# Films with (100) faces: surface energy and mean nearest-neighbour distance

VASP calculations with PBE gave the surface energy and mean nearest-neighbour distance of the 12 films with (100) faces tabulated below.

| crystal | crystal structure | film | surface energy (J/m²) | mean nearest-neighbour distance (Å) |
|---|---|---|---|---|
| GeO2(100) | rutile | 6.7 Å | 0.78 | 1.8656 |
| YAlGaN3(100) | P2_1 | 10.2 Å | 1.58 | 1.9418 |
| GaIn4As5(100) | Imm2 | 8.6 Å | 0.45 | 2.5907 |
| Al4CuRu(100) | I422 | 6.0 Å | 1.61 | 2.5105 |
| Sr4Bi2O(100) | I4/mmm | 12.6 Å | 0.70 | 2.8903 |
| Pb5SeS4(100) | Immm | 8.6 Å | 0.22 | 2.7775 |
| YSc5N6(100) | C2/m | 13.8 Å | 1.31 | 2.2414 |
| GaIn2As2N(100) | I-4m2 | 6.0 Å | 0.59 | 2.3476 |
| CsRb(100) | P4/mmm | 17.4 Å | 0.08 | 5.1696 |
| CdSb2(100) | Pna2_1 | 22.7 Å | 0.19 | 2.8356 |
| GaIn2N3(100) | Cmc2_1 | 5.2 Å | 1.44 | 2.0276 |
| HfTiN2(100) | P4/nmm | 4.7 Å | 2.70 | 2.0812 |

- Of these crystals, HfTiN2(100) has the highest surface energy, at 2.70 J/m², and CsRb(100) the lowest surface energy, at 0.08 J/m².
- Crystals with a higher surface energy mostly have a smaller mean nearest-neighbour distance.
- The tendency fails for Al4CuRu(100) compared with GeO2(100): surface energy 1.61 J/m² against 0.78 J/m², yet mean nearest-neighbour distance 2.5105 Å against 1.8656 Å, so its mean nearest-neighbour distance is larger despite its higher surface energy.
- Of the crystals, 5 contain nitrogen. Their mean surface energy is 1.52 J/m², against 0.58 J/m² for the rest.